The table below holds lattice parameter a and Fermi velocity for 12 crystals with the rock-salt structure. All values were calculated with r2SCAN+D3(BJ) using GPAW 26.7.0.

| crystal | a (Å) | mean Fermi velocity (×10⁵ m/s) |
|---|---|---|
| HgO | 4.86 | 3.18 |
| HBr | 4.84 | 3.79 |
| HgS | 5.50 | 5.12 |
| AlP | 5.03 | 6.47 |
| HgI | 6.44 | 6.88 |
| LaS | 5.86 | 7.36 |
| CuS | 4.84 | 7.80 |
| HgTe | 6.06 | 8.07 |
| GaAs | 5.30 | 9.26 |
| CuTe | 5.42 | 9.77 |
| GaSe | 5.42 | 9.99 |
| AsS | 5.28 | 12.12 |

Averaged over the 4 crystals that contain mercury, the lattice parameter a is 5.71 Å. Over the rest it is 5.25 Å. The table gives no clear link between Fermi velocity and lattice parameter a.